A table of density and mean nearest-neighbour distance for crystals that contain boron

For 8 crystals that contain boron I computed the density and mean nearest-neighbour distance with PBEsol in GPAW 26.7.0. The table gives the results. The mean atomic mass is not a calculated result but follows from the formula.

| crystal | structure | density (g/cm³) | mean atomic mass (u) | mean nearest-neighbour distance (Å) |
|---|---|---|---|---|
| LuRh3B | Pm-3m | 11.64 | 98.9 | 2.2373 |
| Co2W2BP | Pmn2_1 | 13.27 | 87.9 | 2.2299 |
| Cr2WB3 | C2/m | 9.90 | 53.4 | 1.9784 |
| AlB2As3 | Imm2 | 4.61 | 45.6 | 2.1374 |
| ScHfB4 | Immm | 7.56 | 44.4 | 2.0358 |
| FeNiB2 | P2_1/m | 7.30 | 34.0 | 1.9477 |
| YScB4 | Pmmm | 4.52 | 29.5 | 2.0714 |
| HfB12 | Fm-3m | 5.15 | 23.7 | 1.7523 |

Most crystals with a higher mean atomic mass also have a higher density. AlB2As3 and FeNiB2 go against this. AlB2As3 has the higher mean atomic mass of the two (45.6 u against 34.0 u), but its density of 4.61 g/cm³ is lower than the 7.30 g/cm³ of FeNiB2. I find AlB2As3 less dense than FeNiB2, although its atoms are heavier. The explanation is the volume per atom, which is 16.401 Å³ for AlB2As3 and 7.739 Å³ for FeNiB2. The highest density I found is that of Co2W2BP (13.27 g/cm³). The lowest density is that of YScB4 (4.52 g/cm³).